**Data on crystals of space group I-4m2: mean nearest-neighbour distance and density**

Calculated with PBE in the unnamed code, the mean nearest-neighbour distance and density of 7 crystals of space group I-4m2 are set out below. Volumes from PBE tend to be a little larger than measured, which makes the densities a little too low.

\begin{tabular}{lrr}
\hline
crystal & mean nearest-neighbour distance (Å) & density (g/cm³) \\
\hline
SrCaHgSn & 3.4230 & 6.011 \\
GaIn2Sn3 & 2.9967 & 6.738 \\
Ga2InSn3 & 2.9322 & 6.622 \\
GaIn4As5 & 2.6295 & 5.286 \\
ZnCd2Se2S & 2.5364 & 5.045 \\
Mg2ZnSe2S & 2.4873 & 3.433 \\
Si9C & 2.2572 & 2.420 \\
\hline
\end{tabular}

Crystals with a larger mean nearest-neighbour distance tend to have a higher density as well. The tendency does not hold for SrCaHgSn and GaIn2Sn3. Here the crystal with the larger mean nearest-neighbour distance, SrCaHgSn (3.4230 Å against 2.9967 Å), has the lower density (6.011 g/cm³ against 6.738 g/cm³). The mean density is 6.457 g/cm³ for the 3 crystals that contain tin and 4.046 g/cm³ for the remainder. The highest density in the table belongs to GaIn2Sn3, at 6.738 g/cm³, and the lowest to Si9C, at 2.420 g/cm³.